**Crystals of two elements and their calculated densities of states near the Fermi level**

The densities of states near the Fermi level of the 12 crystals of two elements in the following table are calculated values, obtained with PBE as implemented in Elk 10.4.9. The crystal structures used here had been relaxed beforehand with PBEsol. The mean atomic mass needs no calculation of the crystal and is obtained from the formula alone.

<table>
<tr><th>crystal</th><th>structure</th><th>mean atomic mass (u)</th><th>DOS within 0.2 eV of the Fermi level (states/eV per atom)</th></tr>
<tr><td>Ta3Au</td><td>Pm-3n</td><td>185</td><td>1.393</td></tr>
<tr><td>TaV2</td><td>cubic Laves</td><td>94</td><td>1.302</td></tr>
<tr><td>VRe3</td><td>Cmmm</td><td>152</td><td>0.907</td></tr>
<tr><td>LuBr2</td><td>fluorite</td><td>112</td><td>0.875</td></tr>
<tr><td>TiS</td><td>R-3m</td><td>40</td><td>0.796</td></tr>
<tr><td>NiCu3</td><td>Pmmm</td><td>62</td><td>0.508</td></tr>
<tr><td>MnZn</td><td>CsCl type</td><td>60</td><td>0.493</td></tr>
<tr><td>AlTl</td><td>Cmmm</td><td>116</td><td>0.447</td></tr>
<tr><td>Be3Ni</td><td>Cu3Au type</td><td>21</td><td>0.317</td></tr>
<tr><td>Sn5C3</td><td>P-43m</td><td>79</td><td>0.232</td></tr>
<tr><td>Li3Ga2</td><td>R-3m</td><td>32</td><td>0.182</td></tr>
<tr><td>ZrC</td><td>P6_3/mmc</td><td>52</td><td>0.100</td></tr>
</table>

There is a general tendency for the mean atomic mass to be higher in crystals whose density of states near the Fermi level is higher. TiS and Sn5C3 go against this: TiS has the higher density of states near the Fermi level of the two (0.796 states/eV per atom against 0.232 states/eV per atom), yet its mean atomic mass is lower (40 u against 79 u).